The table below lists the surface energy and density of states near the Fermi level of 10 films with (100) faces that contain silicon, as calculated with PBE in GPAW.

```
crystal,crystal structure,film,surface energy (J/m²),DOS within 0.2 eV of the Fermi level (states/eV per atom)
NbPd2MoSi2(100),Pmn2_1,7.4 Å,2.119,0.7
YCoIrSi2(100),I-4m2,4.0 Å,1.996,0.8
WMoSi2Ge2(100),C2/m,12.1 Å,1.847,0.6
ZrTiSi2(100),Pmn2_1,9.3 Å,1.820,0.5
Fe2SiGe(100),P2_1,9.1 Å,1.543,0.9
TiPtSiGe(100),Pmn2_1,5.5 Å,1.505,0.8
NiPdSi2(100),Pmn2_1,6.8 Å,1.489,0.4
TiNiSi2(100),Pmn2_1,9.5 Å,1.317,0.5
TaIrSi2(100),Pmn2_1,10.3 Å,1.290,0.4
Pd2SiGe(100),Pmn2_1,6.9 Å,1.146,0.4
```

Compare TiPtSiGe(100) and NiPdSi2(100). Their surface energy is almost equal, at 1.505 J/m² and 1.489 J/m², whereas the density of states near the Fermi level is 0.8 states/eV per atom for the one and 0.4 states/eV per atom for the other. Crystals with a higher surface energy mostly have a higher density of states near the Fermi level as well. Compare NbPd2MoSi2(100) with Fe2SiGe(100). The surface energy of NbPd2MoSi2(100) is 2.119 J/m², that of Fe2SiGe(100) 1.543 J/m², and yet the density of states near the Fermi level of NbPd2MoSi2(100) (0.7 states/eV per atom) is lower than that of Fe2SiGe(100) (0.9 states/eV per atom).